Change in volume per atom and distance to the site's neighbours, calculated with PET-OMAD-S in UPET 0.3.1, for 15 point defects in crystals that contain palladium. Values are below.

| crystal | crystal structure | defect | change in volume (%) | mean distance to neighbours (Å) |
|---|---|---|---|---|
| Pd3P | Pnma | As-doped, cell of 32 atoms | 0.98 | 2.480 |
| Pd2Si | P-62m | Al-doped, cell of 27 atoms | 0.58 | 2.504 |
| PdPtSi | half-Heusler | Ag-doped, cell of 24 atoms | 0.89 | 2.505 |
| Al3Pd2 | P-3m1 | Zn-doped, cell of 30 atoms | -0.06 | 2.579 |
| PdSb2 | Pa-3 | 6.25% Ge | -1.28 | 2.628 |
| NiPdSi | P-62m | 11.1% Pt | 0.14 | 2.629 |
| NiPd2IrGe2 | P4/nmm | 25% In | 3.94 | 2.672 |
| Li2CdPd | Heusler | 25% In | 0.35 | 2.688 |
| Pd4Si3Ge | Pm | 16.7% Sb, −3% biaxial strain in the (010) plane | 4.05 | 2.712 |
| NaLiPd6 | C2/m | 4.17% Pt, +2% biaxial strain in the (001) plane | 0.07 | 2.736 |
| In3Pd2 | P-3m1 | Cd-doped, cell of 30 atoms | -0.15 | 2.775 |
| V3Pd | Pm-3n | 8.33% Mo | 1.20 | 2.780 |
| PdSb | NiAs type | Cd-doped, cell of 32 atoms | -0.43 | 2.802 |
| ScTaPd6 | P4/mmm | Cd-doped, cell of 32 atoms | 0.14 | 2.831 |
| Ag2Au2PdSb | P-4m2 | 25% Cd | 0.99 | 2.834 |

Distance to the site's neighbours and change in volume per atom do not follow each other here in any clear way. Pd4Si3Ge with 16.7% Sb has the largest change in volume per atom in the table, 4.05 %. PdSb2 with 6.25% Ge has the smallest, -1.28 %.